Computed heat capacity at 300 K, band gap and Grüneisen parameter of selected crystals that contain sulfur

Calculated values of heat capacity at 300 K, band gap and Grüneisen parameter are given below for 11 crystals that contain sulfur. All were obtained with PBEsol in Quantum ESPRESSO 7.5.

```
crystal	structure	isobaric heat capacity at 300 K (J/(K·mol of atoms))	band gap (eV)	Grüneisen parameter at 300 K
NbCu3S4	P-43m	22.6	1.648	0.9
HfSO	P2_13	20.8	2.812	1.0
Na4SeS	P4/mmm	24.5	2.167	1.3
La2SO2	P-3m1	22.3	2.969	1.5
CaMg3S4	Pm-3m	23.4	2.376	1.8
YSc3S4	Pm-3m	23.4	0.000	1.9
LaPbS2	P4/mmm	24.9	0.000	1.9
Y2SeS	P4/mmm	24.2	0.000	2.0
Sc2SeS	P4/mmm	24.0	0.000	2.0
CdS	NiAs type	24.7	0.595	2.3
YPb3S4	Pm-3m	25.4	0.000	2.3
```

At the ends of the range of the heat capacity at 300 K stand YPb3S4 (25.4 J/(K·mol of atoms)) and HfSO (20.8 J/(K·mol of atoms)). A general tendency is seen: as the Grüneisen parameter becomes larger, the heat capacity at 300 K mostly becomes higher too. The tendency does not hold for YSc3S4 compared with Na4SeS. With Grüneisen parameter values of 1.9 and 1.3, their heat capacities at 300 K are 23.4 J/(K·mol of atoms) and 24.5 J/(K·mol of atoms), so the heat capacity at 300 K of YSc3S4 is lower.

Band gaps from PBEsol usually fall below the measured values.